This table gives calculated values of the band gap, electron affinity and ionisation energy for 7 films that contain aluminium. The calculations used LDA as implemented in CP2K. Before these calculations, the structures were relaxed with a different method, PBEsol.

| crystal | crystal structure | film | band gap (eV) | electron affinity (eV) | ionisation energy (eV) |
|---|---|---|---|---|---|
| Al5As4P(100) | I-4 | 13.4 Å | 0.378 | 4.48 | 4.85 |
| Al7As5P2(110) | – | 14 Å, P at the surface | 0.798 | 4.74 | 5.54 |
| Al2GaIn3As3P3(010) | Cm | 12.3 Å | 1.093 | 4.22 | 5.32 |
| Al4AsP3(11-20) | R3m | 7.8 Å | 1.236 | 4.53 | 5.76 |
| AlGa4P2N3(11-20) | R3m | 6.8 Å | 1.249 | 4.24 | 5.49 |
| AlN(11-20) | wurtzite | 4.7 Å | 2.108 | 3.48 | 5.59 |
| GaAl3N4(010) | Cm | 7.8 Å | 2.476 | 3.48 | 5.95 |

The largest band gap in the table belongs to GaAl3N4(010) (2.476 eV), the smallest to Al5As4P(100) (0.378 eV). On the whole, the ionisation energy and the band gap rise together: where the ionisation energy is higher, the band gap is mostly larger too. The trend does not hold everywhere. Compared with Al2GaIn3As3P3(010), Al7As5P2(110) has a higher ionisation energy (5.54 eV against 5.32 eV), but its band gap is smaller (0.798 eV against 1.093 eV).